Calculations with PBEsol, run in GPAW, provide the density of states near the Fermi level, net spin moment per atom and degree of spin polarisation near the Fermi level of the 7 crystals that contain iron listed below. The mean atomic mass is not a result of the calculations but follows directly from the chemical formula.

```
crystal     structure  DOS within 0.2 eV of the Fermi level (states/eV per atom)  mean atomic mass (u)  net moment per atom (μB)  degree of spin polarisation (%)
Sr2FeWO6        Fm-3m                                                      0.186                    51                      0.40                              100
MnFeCoGe        F-43m                                                      0.610                    61                      1.00                               91
FeSnPb           Ima2                                                      0.701                   127                      0.57                               27
ZrFeF6          Fm-3m                                                      0.744                    33                      0.50                              100
Fe4Co            I4/m                                                      0.758                    56                      2.27                               23
FeCo2Ni4Pt      P-4m2                                                      1.061                    75                      1.12                               62
Fe3Co5           P3m1                                                      1.244                    58                      1.09                               11
```

As a rule, those crystals whose degree of spin polarisation near the Fermi level is higher have a net spin moment per atom that is smaller. Not every pair follows the trend. MnFeCoGe, whose degree of spin polarisation near the Fermi level is higher than that of FeSnPb (91 % versus 27 %), has a net spin moment per atom of 1.00 μB, which is larger than the 0.57 μB found for FeSnPb.